For 7 point defects in crystals that contain niobium, distance to the site's neighbours and density of states near the Fermi level were calculated with PBE using SIESTA and are tabulated below.

```
crystal    crystal structure                                               defect  mean distance to neighbours (Å)  DOS within 0.4 eV of the Fermi level (states/eV per atom)
NbMoCN                  P3m1                                             11.1% Sb                           2.3850                                                      0.407
Nb3RuN4                 P3m1  8.33% Sn, −0.75% biaxial strain in the (0001) plane                           2.5481                                                      0.430
NbSe2                      –                                      8.33% Bi, sheet                           2.9156                                                      0.611
TiNb2C3                P-3m1                                              16.7% N                           2.2458                                                      0.376
TaNb                  P4/nmm                                               25% Hf                           2.9988                                                      1.434
Ba2NbFeO6             P4/mmm                                              16.7% N                           2.0379                                                      0.325
Nb2N                   P-31m                                              11.1% B                           2.2201                                                      0.400
```

- Distance to the site's neighbours and density of states near the Fermi level tend to rise together.
- TiNb2C3 with 16.7% N is an exception: its distance to the site's neighbours is larger than that of Nb2N with 11.1% B (2.2458 Å against 2.2201 Å), yet its density of states near the Fermi level is lower (0.376 states/eV per atom against 0.400 states/eV per atom).
- The density of states near the Fermi level ranges from 0.325 states/eV per atom for Ba2NbFeO6 with 16.7% N to 1.434 states/eV per atom for TaNb with 25% Hf.